**Summary: gap between filled and empty levels, substitution energy and maximum atomic spin moment of manganese-doped crystals**

The table lists the gap between filled and empty levels, substitution energy and maximum atomic spin moment of 6 manganese-doped crystals, which I calculated with rVV10 in the unnamed plane-wave code.

```
crystal  crystal structure                      defect  gap between filled and empty levels (eV)  substitution energy (eV)  max. spin moment of an atom (μB)
MoTe2             P6_3/mmc  Mn-doped, cell of 24 atoms                                     0.000                       0.9                              1.97
ScInTe3             Cmc2_1  Mn-doped, cell of 30 atoms                                     0.000                       3.1                              3.97
WS2               P6_3/mmc  Mn-doped, cell of 24 atoms                                     0.000                       1.6                              1.14
SnS2                P6_3mc  Mn-doped, cell of 54 atoms                                     0.502                      −0.2                              2.88
HfS2             CdI2 type  Mn-doped, cell of 27 atoms                                     0.641                       3.5                              2.88
GeSe                  Pnma  Mn-doped, cell of 32 atoms                                     0.702                       0.5                              4.22
```

Of all entries, Mn-doped HfS2 shows the highest substitution energy, at 3.5 eV, while the lowest substitution energy belongs to Mn-doped SnS2, at −0.2 eV. In this table I see no clear relation between the substitution energy and the gap between filled and empty levels.

The pure elements serve as the reference for exchanged atoms, and all defects are neutral.